**Calculated defect formation energy, maximum shift of a host atom and outward shift of the neighbours of point defects in crystals that contain tin**

In SevenNet 0.13.0, with SevenNet-l3i5, the defect formation energy, maximum shift of a host atom and outward shift of the neighbours were calculated for 12 point defects in crystals that contain tin, and the table reports the results.

| crystal | crystal structure | defect | defect formation energy (eV) | max. shift of a host atom (Å) | mean outward shift of neighbours (Å) |
|---|---|---|---|---|---|
| Si5SnC6 | P3m1 | Si vacancy (site 2 of 5), cell of 35 atoms | 6.5 | 0.38 | 0.36 |
| GeSn | Pmma | Sn-on-Ge antisite, cell of 32 atoms | 0.0 | 0.15 | 0.15 |
| ZnSnO3 | R-3 | Zn vacancy, cell of 39 atoms | 5.1 | 0.17 | 0.12 |
| SnO2 | P4_2/mnm | Sn vacancy, cell of 23 atoms | 11.8 | 0.12 | 0.10 |
| Si4Ge2SnC3 | Cm | C vacancy (site 1 of 3), cell of 29 atoms | 1.4 | 0.69 | 0.09 |
| SiSnC2 | P3m1 | Sn vacancy (site 2 of 2), cell of 31 atoms | 5.5 | 0.08 | 0.03 |
| Mg2SiSnN4 | I-4 | Mg-on-Sn antisite, cell of 32 atoms | 1.6 | 0.07 | 0.01 |
| GeSnO4 | Cmmm | O vacancy (next to 2 Ge and 1 Sn), cell of 23 atoms | 3.4 | 0.81 | -0.18 |
| Zr2Sn2SeS7 | Cm | Zr vacancy (next to 5 S and 1 Se), cell of 23 atoms | 5.9 | 0.96 | -0.20 |
| SiGe2SnO8 | Cmmm | O vacancy (next to 2 Ge and 1 Sn), cell of 23 atoms | 3.6 | 0.77 | -0.21 |
| Si5Ge6Sn | Pm | Ge vacancy (site 1 of 6), cell of 23 atoms | 2.5 | 0.43 | -0.27 |
| Si2Ge3Sn | Imm2 | Ge vacancy (next to 2 Ge and 2 Si), cell of 29 atoms | 2.2 | 0.50 | -0.34 |

The defect formation energy ranges from 0.0 eV for the Sn-on-Ge antisite in GeSn to 11.8 eV for the Sn vacancy in SnO2. Across this set, the outward shift of the neighbours does not follow the defect formation energy in any clear way. Defect energies here refer to neutral defects, with atoms exchanged with the pure elements.